# Density and lattice parameter a across crystals of the CsCl type

We calculate the density and lattice parameter a of 13 crystals of the CsCl type with r2SCAN, running VASP, and collect the results in this table. The mean atomic mass does not come from the calculations. It follows directly from the formula.

```json
[
  {"crystal": "CsI", "mean atomic mass (u)": 130, "density (g/cm³)": 4.4, "a (Å)": 4.617},
  {"crystal": "CsAs", "mean atomic mass (u)": 104, "density (g/cm³)": 4.4, "a (Å)": 4.274},
  {"crystal": "TbTl", "mean atomic mass (u)": 182, "density (g/cm³)": 11.0, "a (Å)": 3.796},
  {"crystal": "YTl", "mean atomic mass (u)": 147, "density (g/cm³)": 9.0, "a (Å)": 3.778},
  {"crystal": "KCl", "mean atomic mass (u)": 37, "density (g/cm³)": 2.3, "a (Å)": 3.771},
  {"crystal": "YHg", "mean atomic mass (u)": 145, "density (g/cm³)": 9.5, "a (Å)": 3.704},
  {"crystal": "HfMo", "mean atomic mass (u)": 137, "density (g/cm³)": 12.6, "a (Å)": 3.307},
  {"crystal": "TiAl", "mean atomic mass (u)": 37, "density (g/cm³)": 3.9, "a (Å)": 3.175},
  {"crystal": "BAs", "mean atomic mass (u)": 43, "density (g/cm³)": 5.6, "a (Å)": 2.932},
  {"crystal": "NaF", "mean atomic mass (u)": 21, "density (g/cm³)": 3.2, "a (Å)": 2.794},
  {"crystal": "CuF", "mean atomic mass (u)": 41, "density (g/cm³)": 6.7, "a (Å)": 2.738},
  {"crystal": "SiC", "mean atomic mass (u)": 20, "density (g/cm³)": 3.7, "a (Å)": 2.621},
  {"crystal": "AlN", "mean atomic mass (u)": 20, "density (g/cm³)": 3.9, "a (Å)": 2.583}
]
```

The table's highest density belongs to HfMo (12.6 g/cm³), its lowest to KCl (2.3 g/cm³). Crystals with a higher density mostly have a higher mean atomic mass as well. AlN and KCl run against this tendency: AlN has the higher density (3.9 g/cm³ against 2.3 g/cm³), yet its mean atomic mass is lower (20 u against 37 u). KCl is less dense than AlN despite its heavier atoms. The reason is the volume per atom, 26.8 Å³ for KCl against 8.6 Å³ for AlN.